### Computed lattice thermal conductivity at 300 K and volume per atom for a set of crystals of three elements

For 15 crystals of three elements, we report the lattice thermal conductivity at 300 K and volume per atom as obtained from calculations with PET-MAD-S 1.6+D3(BJ), run in UPET.

| crystal | structure | lattice thermal conductivity at 300 K (W/(m K)) | volume per atom (Å³) |
|---|---|---|---|
| AlBP2 | P3m1 | 69 | 15.704 |
| LuSc3N4 | P-43m | 32 | 14.743 |
| AlB2Sb3 | I-4m2 | 58 | 21.228 |
| Ga3In2Sb5 | I-4m2 | 12 | 30.769 |
| MgCdSe2 | P3m1 | 8 | 27.080 |
| Ga2HgS4 | I-4 | 2 | 22.370 |
| GaAlP2 | P3m1 | 59 | 20.142 |
| Be2SeS | P-4m2 | 89 | 15.509 |
| InCuO2 | P6_3/mmc | 16 | 13.503 |
| WTeS | R3m | 21 | 21.264 |
| In2SbAs | P-4m2 | 13 | 31.064 |
| Al2InP3 | P3m1 | 35 | 21.871 |
| AlInO3 | R32 | 10 | 10.449 |
| Zn2PN3 | Cmc2_1 | 33 | 10.322 |
| GaInO3 | R32 | 10 | 11.058 |

There is no evident connection between the volume per atom and the lattice thermal conductivity at 300 K of the crystals listed here. The lattice thermal conductivity at 300 K ranges from 2 W/(m K) for Ga2HgS4 up to 89 W/(m K) for Be2SeS.